Debye temperature and estimated Vickers hardness of crystals that contain indium

The table below lists the Debye temperature and estimated Vickers hardness of 9 crystals that contain indium, all calculated with r2SCAN in GPAW 26.7.0.

```
crystal,structure,elastic Debye temperature (K),estimated Vickers hardness (GPa)
AlGa2InAsP3,Pm,389.4,6.9
Ga5InAs6,P3m1,326.1,6.5
Ga2In2AsP3,Amm2,341.5,6.2
GaIn2AsP2,Imm2,318.2,5.8
Ga3InSb3As,P3m1,253.4,4.6
InAs,wurtzite,247.4,4.3
GaIn2Sb2As,Imm2,235.6,4.2
InAlSb2,P3m1,242.0,4.1
AlIn2Sb3,P3m1,229.7,3.9
```

Of the crystals listed, AlGa2InAsP3 has the highest Debye temperature, 389.4 K, and AlIn2Sb3 the lowest, 229.7 K. There is a general tendency in the table for the Debye temperature to be higher when the estimated Vickers hardness is higher. An exception is found in Ga5InAs6 and Ga2In2AsP3, where the crystal with the higher estimated Vickers hardness, Ga5InAs6 (6.5 GPa against 6.2 GPa), has the lower Debye temperature, 326.1 K against 341.5 K. Taking the 3 crystals that contain phosphorus as one group and the rest as another, the mean Debye temperature comes to 349.7 K and 255.7 K. We should keep in mind that such calculations do not show whether every one of these crystals can be made. Some are known only on paper.